Table of density and mean nearest-neighbour distance for crystals that contain arsenic

For 9 crystals that contain arsenic I ran PBE+D3 calculations in SIESTA 5.4.2 to get the density and mean nearest-neighbour distance. The values are in the table. The mean atomic mass is fixed by the formula, so it is not part of the calculated results.

```
crystal            density (g/cm³)  mean nearest-neighbour distance (Å)  mean atomic mass (u)
AsI3 (R-3)                    5.19                                 2.86                 113.9
AlIn2As3 (P3m1)               4.89                                 2.57                  80.2
BaAgAs (P6_3/mmc)             6.46                                 2.94                 106.7
GaIn2As3 (Cm)                 5.32                                 2.56                  87.4
GaAlAs2 (P3m1)                4.33                                 2.48                  61.6
MgZnAsF (P-6m2)               3.98                                 2.38                  45.9
ZnGeAs2 (Pna2_1)              5.09                                 2.47                  72.0
SnPbAs2 (R3m)                 5.65                                 2.70                 118.9
In2SbAs (P3m1)                5.42                                 2.73                 106.6
```

On the whole the mean atomic mass goes up with the mean nearest-neighbour distance, with some exceptions. I note BaAgAs as an exception. Against SnPbAs2, it has the larger mean nearest-neighbour distance (2.94 Å against 2.70 Å), while its mean atomic mass is lower (106.7 u against 118.9 u).